**Values of mean nearest-neighbour distance and surface energy for films that contain nitrogen**

The table lists mean nearest-neighbour distance and surface energy for 11 films that contain nitrogen. All values were calculated with PET-MAD-S 1.6 in UPET 0.3.1.

```
crystal          crystal structure    film  mean nearest-neighbour distance (Å)  surface energy (J/m²)
AlGaB2N4(11-20)               P3m1   5.8 Å                               1.5473                    0.4
InAlN2(100)                 Pmn2_1   9.9 Å                               1.9135                    1.6
GaInN2(11-20)                  R3m  10.1 Å                               1.9569                    1.4
Ti3CN2(10-10)                P-3m1   7.8 Å                               1.9839                    3.4
MoN(11-20)                P6_3/mmc   4.2 Å                               2.0501                    2.6
Nb3CN2(010)                   Amm2  13.7 Å                               2.0652                    3.0
TaN(11-20)                 WC type   4.4 Å                               2.1066                    3.4
HfTiN2(110)                 P4/mmm   8.7 Å                               2.1183                    1.3
ZrTiN(100)                    Cmmm   3.5 Å                               2.1274                    2.2
Zr3TiN2(010)                  Amm2   3.8 Å                               2.1492                    2.3
In5As4N(11-20)                 R3m   4.2 Å                               2.4380                    0.4
```

Of these crystals, In5As4N(11-20) has the largest mean nearest-neighbour distance, at 2.4380 Å. AlGaB2N4(11-20) has the smallest mean nearest-neighbour distance, at 1.5473 Å. No clear link between surface energy and mean nearest-neighbour distance appears in these data.